### Formation energy, volume per atom and net spin moment per atom, calculated for crystals of space group Fd-3m

Listed below are formation energy, volume per atom and net spin moment per atom of 9 crystals of space group Fd-3m. All values were calculated with PBE using VASP.

```
crystal     formation energy (eV/atom)  volume per atom (Å³)  net moment per atom (μB)
Lu3ScCo2                         -0.17                  20.0                     0.000
Mg3GaFe2                         -0.05                  17.1                     0.733
Co3Pd2BiAs                        0.11                  15.4                     0.382
Ta3Ni2Si                         -0.41                  14.6                     0.000
Fe2Mo4B                          -0.02                  13.3                     0.480
Ni2Mo4C                          -0.11                  12.8                     0.000
V3AlCo2                          -0.13                  12.8                     0.216
MnNi2W3C                         -0.06                  12.3                     0.277
Co3Mo3C                          -0.05                  12.0                     0.482
```

Crystals with a higher formation energy mostly have a larger net spin moment per atom as well. Co3Pd2BiAs and Mg3GaFe2 go against this tendency. The formation energy of Co3Pd2BiAs is 0.11 eV/atom and that of Mg3GaFe2 is -0.05 eV/atom, but the net spin moment per atom of Co3Pd2BiAs, 0.382 μB, is smaller than that of Mg3GaFe2, 0.733 μB. The 3 crystals that contain nickel have a mean formation energy of -0.19 eV/atom, the others one of -0.05 eV/atom. The formation energy is highest for Co3Pd2BiAs and lowest for Ta3Ni2Si. Volumes from PBE are usually slightly larger than measured ones, which makes the densities slightly too low.